Calculated mean nearest-neighbour distance and formation energy for crystals of space group C2/m that contain silicon

PBEsol calculations in VASP 6.6.1 gave the mean nearest-neighbour distance and formation energy listed here for 14 crystals of space group C2/m that contain silicon. The mean atomic mass is not a calculated result but follows from the formula.

```
crystal,mean nearest-neighbour distance (Å),formation energy (eV/atom),mean atomic mass (u)
Cd3SiGe2N6,2.0797,0.0590,50
Al6Si,2.7839,0.0364,27
SiGe4,2.4123,0.0093,64
HfW2Si6,2.6239,-0.4452,79
Ir3RuSi8,2.4415,-0.4984,75
CoNi4Si10,2.3076,-0.4993,38
CaZrMn4Si4,2.4251,-0.5399,46
Pt6Si3Ge,2.4837,-0.6394,133
Ti3SiS8,2.3273,-1.0265,36
Cu4SiSnO8,1.8853,-1.2190,38
In4SiO8,1.9675,-1.7636,47
HfSiGe2O8,1.8475,-2.4366,40
La4SiO8,2.1197,-3.1631,55
LaYSi2O7,1.7578,-3.3071,36
```

A larger mean nearest-neighbour distance tends to go with a higher formation energy. Pt6Si3Ge and Cd3SiGe2N6 are an exception. With 2.4837 Å against 2.0797 Å, Pt6Si3Ge has the larger mean nearest-neighbour distance, yet its formation energy of -0.6394 eV/atom is lower than the 0.0590 eV/atom of Cd3SiGe2N6. The mean nearest-neighbour distance of Cd3SiGe2N6 and of La4SiO8 is almost equal, 2.0797 Å and 2.1197 Å, yet the formation energy differs clearly, 0.0590 eV/atom against -3.1631 eV/atom. The mean nearest-neighbour distance ranges from 1.7578 Å for LaYSi2O7 to 2.7839 Å for Al6Si.